### Calculated change in volume per atom and distance to the site's neighbours for point defects in crystals that contain tantalum

For 19 point defects in crystals that contain tantalum, the change in volume per atom and distance to the site's neighbours were calculated with PET-OMAD-S, using UPET, and the results are collected in the following table.

```
crystal     crystal structure                      defect  change in volume (%)  mean distance to neighbours (Å)
TaVC2                    R-3m                      25% Mo                  1.85                           2.1580
ZrTa2C3                 P-3m1                     16.7% B                  1.49                           2.2784
TaNbN                      Cm                    11.1% Sn                  1.34                           2.3800
Ta2NbN3                   R32  Zr-doped, cell of 24 atoms                  1.01                           2.2627
TaWN2                   P-6m2                     12.5% O                  0.85                           2.2514
TiTaCo6                P4/mmm  Zr-doped, cell of 32 atoms                  0.85                           2.5702
Ta2Nb2AsP3                 C2                    12.5% Hf                  0.77                           2.5879
TaCo3              Cu3Au type  Zr-doped, cell of 32 atoms                  0.69                           2.5770
Ta5Si3                 I4/mcm                    8.33% Ge                  0.36                           2.6032
TaNb2V3N6               P-6m2                     5.56% C                  0.30                           2.1901
Ta3Sb                   Pm-3n  Sn-doped, cell of 32 atoms                  0.10                           2.9330
HfTaV4                  F-43m  Ti-doped, cell of 24 atoms                 −0.17                           2.9913
TaAgS3                   Cmcm                     8.33% P                 −0.23                           2.4465
Zr2TaSiC4                P3m1   P-doped, cell of 32 atoms                 −0.32                           1.9260
Ta3MoS6                    R3                     8.33% W                 −0.37                           2.4354
HfTaC2                   R-3m   W-doped, cell of 28 atoms                 −0.54                           2.2248
HfTa4C5                  R-3m  Ti-doped, cell of 40 atoms                 −0.86                           2.2263
Ta5NbC6                  Pmmm                      20% Mo                 −1.07                           2.2156
TaWMo2P4                 Pmm2                     12.5% B                 −2.61                           2.4051
```

In this table, the distance to the site's neighbours and the change in volume per atom show no clear relation. TaWN2 with 12.5% O (distance to the site's neighbours 2.2514 Å, change in volume per atom 0.85 %) and Ta5NbC6 with 20% Mo (distance to the site's neighbours 2.2156 Å, change in volume per atom −1.07 %) agree closely in the first property and differ clearly in the second.